The table lists the density, minimum optical phonon frequency, volume per atom and elastic constant C12 of 16 crystals of four elements, all calculated with MACE-MPA-0 in MACE 0.3.16.

| crystal | structure | density (g/cm³) | min. optical phonon at Γ (cm⁻¹) | volume per atom (Å³) | C12 (GPa) |
|---|---|---|---|---|---|
| Ba2SrBiP | P4/mmm | 5.0 | 34 | 40.355 | 16.71 |
| TaAlCoAg | F-43m | 10.4 | 79 | 14.970 | 182.89 |
| LiPt4Bi2P | P4/mmm | 10.3 | -55 | 24.905 | 48.84 |
| GaCdAgPt | F-43m | 11.6 | 70 | 17.352 | 112.77 |
| Y2GaInO6 | P-6m2 | 5.5 | 42 | 13.734 | 112.33 |
| Al4InSb4As | R3m | 4.4 | 30 | 29.631 | 33.25 |
| Ni4Pt3SiGe3 | P3m1 | 11.1 | 26 | 14.511 | 150.20 |
| Ta2V2CN3 | P3m1 | 11.0 | 67 | 9.728 | 180.06 |
| MgHgTeSe | P3m1 | 5.5 | 36 | 32.692 | 33.07 |
| TaAlCoCu | P4mm | 10.2 | 95 | 13.402 | 133.28 |
| CaLaAl2O6 | Fm-3m | 5.0 | -82 | 10.906 | 131.66 |
| NbNiWMo | F-43m | 11.8 | 118 | 15.192 | 223.48 |
| Cs2Cd3SeN2 | P6/mmm | 4.1 | -193 | 36.028 | 54.82 |
| BaCaNb2O6 | P4/mmm | 5.6 | -121 | 13.706 | 102.26 |
| TaNb4CN4 | P3m1 | 9.3 | 73 | 11.055 | 261.43 |
| CaGa2Si2O8 | P-3c1 | 3.4 | 59 | 13.832 | 73.53 |

The highest elastic constant C12 belongs to TaNb4CN4 (261.43 GPa) and the lowest to Ba2SrBiP (16.71 GPa). The volume per atom and the elastic constant C12 broadly run against each other: crystals whose volume per atom is larger mostly have a lower elastic constant C12.

The tendency fails for NbNiWMo relative to CaLaAl2O6: the volume per atom is larger for NbNiWMo (15.192 Å³, as against 10.906 Å³), whereas the elastic constant C12 is higher (223.48 GPa, as against 131.66 GPa). For CaLaAl2O6 and TaNb4CN4 the volume per atom is nearly equal (10.906 Å³, 11.055 Å³), while the elastic constant C12 differs markedly (131.66 GPa, 261.43 GPa).

Any negative phonon frequency in the table is to be read as an imaginary frequency. It indicates that the structure is unstable in this form.